### Calculated band gaps for crystals of three elements

For 8 crystals of three elements, we calculated the band gaps with HSE06, running the unnamed code. Here is what came out. Before these calculations, we relaxed all structures with PBEsol. The mean atomic mass needs no calculation, since the formula fixes it.

<table>
<tr><th>crystal</th><th>band gap (eV)</th><th>mean atomic mass (u)</th></tr>
<tr><td>LaNd3S4 (Pm-3m)</td><td>0.00</td><td>87.5</td></tr>
<tr><td>Ta3FeS6 (P6_322)</td><td>0.00</td><td>79.1</td></tr>
<tr><td>HfTaN2 (P6_3/mmc)</td><td>0.00</td><td>96.9</td></tr>
<tr><td>HfTiN2 (P-6m2)</td><td>0.00</td><td>63.6</td></tr>
<tr><td>GaIn3N4 (R3m)</td><td>0.82</td><td>58.8</td></tr>
<tr><td>Si14GeSn (P-42m)</td><td>0.84</td><td>36.5</td></tr>
<tr><td>HfTiS4 (P2_1/m)</td><td>1.32</td><td>59.1</td></tr>
<tr><td>LaBO3 (Pnma)</td><td>6.78</td><td>39.5</td></tr>
</table>

As a rough rule here, the larger the band gap, the lower the mean atomic mass. HfTiS4 and GaIn3N4 go against this. The band gap of HfTiS4 is larger (1.32 eV versus 0.82 eV), but its mean atomic mass, 59.1 u, is higher than the 58.8 u of GaIn3N4.